**Table of density of states near the Fermi level and mean nearest-neighbour distance for films with (110) faces**

For 17 films with (110) faces, the density of states near the Fermi level and mean nearest-neighbour distance were calculated with PBEsol, using VASP. The table collects the results.

\begin{tabular}{lrrrr}
\hline
crystal & crystal structure & film & DOS within 0.2 eV of the Fermi level (states/eV per atom) & mean nearest-neighbour distance (Å) \\
\hline
Cd2SnPb3Te6(110) & – & 10 Å, Cd at the surface & 0.15 & 3.082 \\
InP(110) & rock salt & 3.9 Å & 0.31 & 2.529 \\
HfNbC2(110) & P4/mmm & 4.5 Å & 0.32 & 2.184 \\
LiAg2Sn(110) & Heusler & 4.6 Å & 0.34 & 2.771 \\
MgAg(110) & CsCl type & 11.6 Å & 0.34 & 2.813 \\
CoNi2RuSi4(110) & – & 8 Å, Co at the surface & 0.53 & 2.384 \\
TiNbAl2Ru(110) & I4mm & 4.3 Å & 0.60 & 2.560 \\
TiAlNi2(110) & – & 8 Å, Ti at the surface & 0.61 & 2.456 \\
TaW(110) & – & 9 Å, Ta at the surface & 0.61 & 2.728 \\
Y3CdHg2Pt3(110) & – & 8 Å, Hg at the surface & 0.63 & 2.831 \\
MnInNi2(110) & Heusler & 6.3 Å & 0.66 & 2.497 \\
WMoSi3Ge(110) & P4mm & 6.8 Å & 0.67 & 2.531 \\
MoSiGe(110) & I4mm & 4.6 Å & 0.74 & 2.514 \\
MnFe2Ni3(110) & – & 10 Å, Mn at the surface & 0.82 & 2.450 \\
Fe2Co5(110) & – & 9 Å, Fe at the surface & 1.07 & 2.405 \\
Cs(110) & – & 8 Å, Cs at the surface & 1.19 & 5.365 \\
Co(110) & fcc & 6.1 Å & 1.20 & 2.353 \\
\hline
\end{tabular}

The density of states near the Fermi level ranges from 0.15 states/eV per atom for Cd2SnPb3Te6(110) to 1.20 states/eV per atom for Co(110). Knowing the mean nearest-neighbour distance of a crystal here says little about its density of states near the Fermi level.

Nearly the same mean nearest-neighbour distance does not mean the same density of states near the Fermi level, as CoNi2RuSi4(110) (2.384 Å, 0.53 states/eV per atom) and Co(110) (2.353 Å, 1.20 states/eV per atom) show. The 3 crystals that contain cobalt have a mean density of states near the Fermi level of 0.93 states/eV per atom, the others one of 0.57 states/eV per atom.